Below you will find 7 films that contain germanium. Their mean nearest-neighbour distance, maximum atomic spin moment and work function were calculated with PBEsol, and the unnamed code was the program used.

\begin{tabular}{lrrrrr}
\hline
crystal & crystal structure & film & mean nearest-neighbour distance (Å) & max. spin moment of an atom (μB) & work function (eV) \\
\hline
CoRuSiGe(100) & – & 14 Å, Ge at the surface & 2.326 & 0.622 & 4.41 \\
VCo6Ge6(10-11) & P6/mmm & 11.2 Å & 2.367 & 1.133 & 4.94 \\
LiFe6Ge4(10-11) & R-3m & 8.4 Å & 2.394 & 1.880 & 3.75 \\
Fe6GeSn(0001) & – & 8 Å, Ge at the surface & 2.482 & 2.445 & 4.66 \\
ThMn2Ge2(100) & I4/mmm & 6.0 Å & 2.501 & 2.578 & 3.99 \\
Ti3Mn3Rh3Ge2Pb(110) & – & 13 Å, Pb at the surface & 2.536 & 2.602 & 4.11 \\
MnPdGe(10-10) & P-62m & 4.1 Å & 2.542 & 3.730 & 4.51 \\
\hline
\end{tabular}

The largest mean nearest-neighbour distance belongs to MnPdGe(10-10), at 2.542 Å. At the other end sits CoRuSiGe(100), whose mean nearest-neighbour distance of 2.326 Å is the smallest in the table. For these crystals, ranking by mean nearest-neighbour distance and ranking by maximum atomic spin moment give the same list, with no exceptions.